Work function and density of states near the Fermi level across films that contain silicon

This brief covers 15 films that contain silicon. For each, it gives work function and density of states near the Fermi level. The values come from PBEsol calculations run in VASP 6.6.1. The geometries are PBE-relaxed.

```
crystal,crystal structure,film,work function (eV),DOS within 0.2 eV of the Fermi level (states/eV per atom)
ZrTiSi2(010),Pmn2_1,6.8 Å,2.74,0.59
Ta3Ga2Si3Ge(001),–,"13 Å, Ga at the surface",4.18,0.48
HfSi(11-20),NiAs type,5.6 Å,4.22,1.07
TaWSi2Ge2(100),C2/m,16.4 Å,4.31,0.50
YPt2Si2(100),P4/nmm,6.3 Å,4.45,0.72
TiVSi4(010),P2_1/m,3.6 Å,4.49,0.57
HfTiSi4(010),Amm2,5.4 Å,4.55,0.83
NiSi(001),Pnma,8.4 Å,4.59,0.53
Re2SiGe(100),P2_1,14.6 Å,4.60,0.70
Pd2SiGe(100),Pmn2_1,8.7 Å,4.66,0.41
NiSi2(110),fluorite,7.7 Å,4.70,0.27
NiPtSi2(010),Pmc2_1,17.6 Å,4.79,0.44
CoSi(110),CsCl type,13.8 Å,4.90,0.66
CoSi2(110),fluorite,9.5 Å,4.91,0.55
VW2Si2Ge(110),–,"9 Å, V at the surface",4.95,0.82
```

No clear trend links the density of states near the Fermi level to the work function here. Mean density of states near the Fermi level: 0.41 states/eV per atom for the 3 crystals that contain nickel, 0.66 states/eV per atom for all others.